For 11 crystals of space group Pm that contain iodine we calculated the band gap and formation energy with PBEsol, using VASP. The results are collected in the table below.

```
crystal        band gap (eV)  formation energy (eV/atom)
Ba2C2S2IN2Cl           3.973                       −1.02
Cs2Mg2I3BrCl2          3.688                       −1.70
CsRb3Ba4I12            3.574                       −1.88
Li4H8I3ClO4            3.522                       −1.29
Cs2Mg2I3Br3            3.492                       −1.63
Sb4SeS3I4              1.198                       −0.42
Sb4Se3SI4              1.082                       −0.41
Au2PTe3I2              0.000                       −0.11
Au2P3TeI2              0.000                        0.01
MgZnCd2As2I2           0.000                       −0.35
Cr2Hg4As3I3            0.000                        0.03
```

Of the crystals listed, Cr2Hg4As3I3 has the highest formation energy (0.03 eV/atom) and CsRb3Ba4I12 has the lowest formation energy (−1.88 eV/atom). Sorting by band gap and by formation energy gives broadly opposite orders, since crystals with a larger band gap tend to have a lower formation energy. When Ba2C2S2IN2Cl and CsRb3Ba4I12 are compared, the tendency is reversed: Ba2C2S2IN2Cl has the larger band gap, 3.973 eV against 3.574 eV, yet its formation energy is higher, −1.02 eV/atom against −1.88 eV/atom. Averaged over the 3 crystals that contain caesium, the formation energy is −1.74 eV/atom, compared with −0.45 eV/atom for the remaining crystals.